Calculated density and volume per atom of crystals that contain scandium

Using PBE as implemented in VASP, we computed the density and volume per atom of 11 crystals that contain scandium. The table below summarizes these values. The mean atomic mass in the table is not a calculated result, but follows directly from the chemical formula.

```
crystal   structure  density (g/cm³)  volume per atom (Å³)  mean atomic mass (u)
Sc5S          P-43m             2.57                 27.70                 42.81
NaSc        WC type             2.00                 28.14                 33.97
ScAl3As4      I-43m             4.89                 18.06                 53.20
Sc2HfO3       P-3m1             7.67                 11.41                 52.73
PrScO           R3m             5.22                 21.41                 67.29
Sc6H           Cmmm             3.07                 20.91                 38.68
ScZr2F3        P31m             4.58                 17.20                 47.40
Sc2GaN3      P6/mmm             4.23                 13.20                 33.61
ScAl2As3      P-4m2             4.74                 18.91                 53.95
ScF          P6/mmm             2.65                 20.05                 31.98
Sc3ZrF2        Pmmm             3.41                 21.44                 44.01
```

- Crystals with a larger volume per atom tend to have a lower density.
- Compare PrScO with Sc2GaN3. The volume per atom is larger for PrScO (21.41 Å³ against 13.20 Å³), but the density of PrScO is higher (5.22 g/cm³ against 4.23 g/cm³).
- The higher density of PrScO compared with Sc2GaN3, despite its larger volume per atom, follows from its mean atomic mass of 67.29 u, which exceeds the 33.61 u of Sc2GaN3.
- The values of the volume per atom span from 11.41 Å³, found for Sc2HfO3, to 28.14 Å³, found for NaSc.